Change in volume per atom, distance to the site's neighbours and substitution energy of tellurium-doped crystals

CP2K calculations with LDA provided the change in volume per atom, distance to the site's neighbours and substitution energy of the 18 tellurium-doped crystals in the table.

\begin{tabular}{lrrrrr}
\hline
crystal & crystal structure & defect & change in volume (\%) & mean distance to neighbours (Å) & substitution energy (eV) \\
\hline
Sb2AsS2 & C2/m & Te-doped, cell of 30 atoms & 0.99 & 2.8137 & 0.1 \\
Bi2Se & P-3m1 & Te-doped, cell of 36 atoms & 1.03 & 3.1966 & 0.3 \\
HgS & zinc blende & Te-doped, cell of 32 atoms & 1.96 & 2.7514 & 0.4 \\
In3AgP2Se2 & P-4m2 & Te-doped, cell of 32 atoms & 2.85 & 2.8382 & 0.6 \\
GaIn3Se2S2 & P3m1 & Te-doped, cell of 32 atoms & 1.71 & 2.7527 & 0.6 \\
Ti2Se3S & P3m1 & Te-doped, cell of 24 atoms & 2.08 & 2.7218 & 0.7 \\
SnS2 & Fd-3m & Te-doped, cell of 48 atoms & 1.42 & 2.8329 & 0.9 \\
CdZnS2 & P3m1 & Te-doped, cell of 36 atoms & 2.12 & 2.6204 & 0.9 \\
Al2SbAs & P-4m2 & Te-doped, cell of 32 atoms & 1.42 & 2.7272 & 0.9 \\
ZrSnS4 & P2/m & Te-doped, cell of 24 atoms & 3.38 & 2.9105 & 1.0 \\
VInP2I2 & P-6m2 & Te-doped, cell of 24 atoms & 0.21 & 2.8621 & 1.1 \\
GaS & R-3m & Te-doped, cell of 52 atoms & 1.98 & 2.5844 & 1.2 \\
SiPCl & Cc & Te-doped, cell of 30 atoms & -1.79 & 2.4823 & 1.3 \\
MoSeS & P-6m2 & Te-doped, cell of 24 atoms & 3.49 & 2.6973 & 1.3 \\
CdP2 & Pna2\_1 & Te-doped, cell of 24 atoms & 3.37 & 2.5869 & 1.4 \\
ZnS & P6\_3mc & Te-doped, cell of 32 atoms & 2.60 & 2.5114 & 1.6 \\
BiSeI & Pnma & Te-doped, cell of 24 atoms & -0.68 & 3.1040 & 2.0 \\
SbSBr & Pnma & Te-doped, cell of 24 atoms & 0.59 & 2.9821 & 2.2 \\
\hline
\end{tabular}

The substitution energy ranges from 0.1 eV for Te-doped Sb2AsS2 to 2.2 eV for Te-doped SbSBr. No clear relation between the distance to the site's neighbours and the substitution energy is apparent in the table. Energies are for neutral defects. Atoms removed from or added to the crystal are taken from or returned to the pure elements.